### Computed density and volume per atom of crystals of three elements

For each of 9 crystals of three elements, the density and volume per atom were calculated with LDA in VASP 6.6.1 and entered in the table below.

```
crystal	structure	density (g/cm³)	volume per atom (Å³)
AlGa2N3	P-3m1	6.53	8.8
Ti2CN	R-3m	5.38	9.4
Hf4CN3	Pm-3m	14.06	11.3
AgSnF6	P-1	5.29	13.4
CeMg2Cu9	P6_3/mmc	7.68	13.7
Al2Cu3Ag3	Pmm2	8.56	13.8
Th3YN4	Pm-3m	10.84	16.1
Sc2AsP	P4/mmm	4.40	18.5
In3As2N	P3m1	6.12	23.0
```

Whether the density is high or low tells little about the volume per atom of these crystals. The density equals the mean atomic mass divided by the volume per atom. With the mass in u and the volume in Å³, the quotient is multiplied by 1.6605 to give g/cm³. The highest density belongs to Hf4CN3 (14.06 g/cm³) and the lowest to Sc2AsP (4.40 g/cm³).